The values below are calculated with PBE in the unnamed plane-wave code and cover the mean nearest-neighbour distance and density of 20 crystals that contain bismuth.

```
crystal                    mean nearest-neighbour distance (Å)  density (g/cm³)
NbBiO4 (Pnna)                                             1.96              7.0
KTi2BiO6 (C2/m)                                           1.99              4.4
LaGa2BiO6 (P-3m1)                                         2.04              6.8
AlBiO3 (cubic perovskite)                                 2.05              8.6
Cd2Bi2O7 (C2/m)                                           2.08              6.5
KHf2BiO6 (Fm-3m)                                          2.24              8.2
KZr2BiO6 (Fm-3m)                                          2.25              6.1
KBiO2 (C2/c)                                              2.27              5.7
RbBiO2 (C2/c)                                             2.30              5.9
Sr6GaBiO2 (P4/mmm)                                        2.78              5.0
Pd2SnBi (P-6m2)                                           2.81             10.2
Pd2BiSb (P-6m2)                                           2.81             10.2
LuScPt2Bi2 (R3m)                                          2.83             11.8
In4Au6SnBi (C2/m)                                         2.89             11.6
InBi (zinc blende)                                        2.97              6.7
InAg6Bi (Pmm2)                                            2.97             10.1
LaAgBiSb (P4/nmm)                                         3.09              8.6
LaMgBiSb (P4/nmm)                                         3.15              7.0
Na6BiSb (P-6m2)                                           3.16              3.2
LiBi (P4/mmm)                                             3.18              7.5
```

LuScPt2Bi2 has the highest density in the table (11.8 g/cm³), and Na6BiSb has the lowest density (3.2 g/cm³). The mean nearest-neighbour distance and the density show no clear relation in this table. Averaged over the 10 crystals that contain oxygen, the density is 6.4 g/cm³, compared with 8.7 g/cm³ for the rest. Sr6GaBiO2 and Pd2SnBi have nearly the same mean nearest-neighbour distance (2.78 Å and 2.81 Å), but their density differs clearly (5.0 g/cm³ against 10.2 g/cm³).